The minimum direct gap and effective electron mass of sheets that contain selenium

For 10 sheets that contain selenium, the minimum direct gap and effective electron mass come from calculations with r2SCAN+D3(BJ) in VASP. The table collects them.

```
crystal              form  minimum direct gap (eV)  electron mass (mₑ)
Sb6Te4Se4S   single layer                    1.096               0.132
PtSnSe2S2        2 layers                    1.481               0.555
Hf2Sn2Se5S3      2 layers                    1.581               0.631
HfSn2SeS5        2 layers                    1.579               1.051
Ga4SeS3          2 layers                    2.394               0.239
MoTeSe           4 layers                    1.319               0.594
GaIn3Se4     single layer                    2.069               0.193
WSeS             4 layers                    1.784               0.564
In4Te2SeS    single layer                    1.410               0.217
W2TeSe3      single layer                    1.548               0.382
```

The largest minimum direct gap belongs to Ga4SeS3, at 2.394 eV. The smallest belongs to Sb6Te4Se4S, at 1.096 eV. The effective electron mass does not follow the minimum direct gap in any clear way here. Of the crystals in the table, 4 contain tellurium. They average 1.343 eV in minimum direct gap. The remaining crystals average 1.815 eV.